The table lists work function and density of states near the Fermi level for 13 films with (100) faces, calculated with r2SCAN in the unnamed plane-wave code.

```
crystal         crystal structure                     film  work function (eV)  DOS within 0.2 eV of the Fermi level (states/eV per atom)
CsAgF3(100)                I4/mcm                    6.3 Å                6.41                                                        0.2
NbAl3(100)                 I4/mmm                    7.7 Å                4.34                                                        0.5
ThNi(100)                    Pnma                   20.8 Å                2.61                                                        0.9
WGe2(100)                  I4/mmm                   14.9 Å                4.88                                                        0.5
ScZnPd(100)                  Cmcm                    4.3 Å                3.98                                                        0.7
Al2In7Ru3(100)                  –  10 Å, Al at the surface                4.32                                                        0.4
Ti2N(100)                  rutile                   19.8 Å                3.46                                                        0.6
Ta8Pd(100)                      –  10 Å, Ta at the surface                3.87                                                        1.0
TiSiGe(100)                  C2/c                    4.2 Å                4.69                                                        0.5
Ba2IrO4(100)               I4/mmm                    6.0 Å                3.18                                                        0.8
ZrCoBC(100)                P4/nmm                    6.7 Å                4.33                                                        0.5
KNi2Se2(100)               I4/mmm                    7.7 Å                3.93                                                        0.9
NiCu5(100)                   C2/m                   18.4 Å                4.86                                                        0.5
```

A larger work function tends to go with a lower density of states near the Fermi level in this set. Counterexample: WGe2(100), work function 4.88 eV, density of states near the Fermi level 0.5 states/eV per atom, against Al2In7Ru3(100), work function 4.32 eV, density of states near the Fermi level 0.4 states/eV per atom. The work function is larger for WGe2(100), the density of states near the Fermi level higher. Ta8Pd(100) has the highest density of states near the Fermi level in the table, 1.0 states/eV per atom, and CsAgF3(100) the lowest, 0.2 states/eV per atom.